### Table of volume per atom and density for crystals of space group P4/mmm that contain fluorine

The table below lists the calculated volume per atom and density of 11 crystals of space group P4/mmm that contain fluorine, obtained with PET-OMat-S in UPET 0.3.1. Only the mean atomic mass was obtained without calculation, simply from the formula.

| crystal | mean atomic mass (u) | volume per atom (Å³) | density (g/cm³) |
|---|---|---|---|
| InH2F | 34.0 | 15.568 | 3.62 |
| CsCaLiF4 | 36.6 | 21.273 | 2.85 |
| RbKMg2F6 | 28.7 | 13.691 | 3.48 |
| Na4H3F | 14.2 | 13.730 | 1.72 |
| CaMgF4 | 23.4 | 12.181 | 3.19 |
| TiOF2 | 25.5 | 14.409 | 2.93 |
| KNiF3 | 31.0 | 13.465 | 3.82 |
| CsLiCdF4 | 46.9 | 21.124 | 3.69 |
| NiSnPF | 56.8 | 17.409 | 5.42 |
| ScAgF4 | 38.1 | 17.809 | 3.56 |
| CsNaF2 | 48.5 | 22.896 | 3.52 |

Mean atomic mass and density tend to move together here, a higher mean atomic mass mostly coming with a higher density. CsNaF2 runs against this trend. Its mean atomic mass is higher than that of KNiF3 (48.5 u against 31.0 u), yet its density is lower (3.52 g/cm³ against 3.82 g/cm³). The larger volume per atom of CsNaF2 explains the result: 22.896 Å³, compared with 13.465 Å³ for KNiF3. Density being mean atomic mass over volume per atom, CsNaF2 ends up less dense although its atoms are heavier. At the top of the range stands NiSnPF, with a density of 5.42 g/cm³. At the bottom stands Na4H3F, with 1.72 g/cm³.